Computed change in volume per atom and distance to the site's neighbours for a set of point defects in crystals that contain tin

For 10 point defects in crystals that contain tin, the change in volume per atom and distance to the site's neighbours were calculated with GFN1-xTB. The program used was tblite 0.8.0. The table below shows the results.

```
crystal    crystal structure                      defect  change in volume (%)  mean distance to neighbours (Å)
Si3GeSn2                P3m1                      25% Bi                   1.9                             2.76
SiSn7                  P-43m  Sb-doped, cell of 32 atoms                   1.3                             2.82
Si2Ge7Sn                 R3m                    16.7% Ga                   0.7                             2.54
Si2GeSn                 P3m1                    12.5% Bi                   0.5                             2.66
Si2Ge3Sn                  Cm                    8.33% Al                   0.2                             2.49
Si10GeSn5                 P2  Ga-doped, cell of 32 atoms                   0.1                             2.51
Si4GeSn                 P3m1                     4.17% P                  -0.7                             2.50
Si5Sn                  P-3m1  Al-doped, cell of 36 atoms                  -1.6                             2.52
GeSn                   P-3m1                       25% P                  -2.2                             2.50
Ge5Sn3                 P-43m                     8.33% C                  -4.9                             2.10
```

When the crystals are compared by change in volume per atom, those with a larger change in volume per atom mostly also have a larger distance to the site's neighbours. Compare Si2Ge3Sn with 8.33% Al and Al-doped Si5Sn. Si2Ge3Sn with 8.33% Al has the larger change in volume per atom, 0.2 % against -1.6 %. Its distance to the site's neighbours, however, is smaller: 2.49 Å against 2.52 Å. Si3GeSn2 with 25% Bi has the largest change in volume per atom, 1.9 %. Ge5Sn3 with 8.33% C has the smallest, -4.9 %.